Here we give the elastic constant C12 and transverse speed of sound of 12 crystals of three elements. The values come from PET-MAD-S 1.6 calculations in UPET 0.3.1.

\begin{tabular}{lrrr}
\hline
crystal & structure & C12 (GPa) & transverse speed of sound (km/s) \\
\hline
Sr2AgPt & R3m & 53 & 1.552 \\
MgPb3Se4 & R-3m & 34 & 1.818 \\
LaGa3Ag & I-4m2 & 43 & 2.232 \\
Ga2BSb3 & P3m1 & 33 & 2.587 \\
CaClF & P4/nmm & 34 & 2.916 \\
K2Na3F5 & I4/mmm & 35 & 2.977 \\
VZn6Mo & P4/mmm & 100 & 3.071 \\
Lu2InN3 & P-3m1 & 89 & 3.198 \\
ZrHf3N4 & I4/mmm & 77 & 3.274 \\
AlIn2N3 & I-4m2 & 58 & 3.566 \\
ZrHfN2 & P4/nmm & 192 & 3.579 \\
YSc2N3 & P-3m1 & 79 & 5.402 \\
\hline
\end{tabular}

Of all crystals here, YSc2N3 has the highest transverse speed of sound. Its value is 5.402 km/s. The lowest transverse speed of sound belongs to Sr2AgPt, with 1.552 km/s. The table shows a trend. When the elastic constant C12 is higher, the transverse speed of sound is mostly higher too. Compare Sr2AgPt and CaClF: elastic constant C12 53 GPa and 34 GPa, transverse speed of sound 1.552 km/s and 2.916 km/s. Here the crystal with the higher elastic constant C12 has the lower transverse speed of sound, against the trend. Group the crystals that contain nitrogen. There are 5 of them, with a mean transverse speed of sound of 3.804 km/s. The others average 2.450 km/s.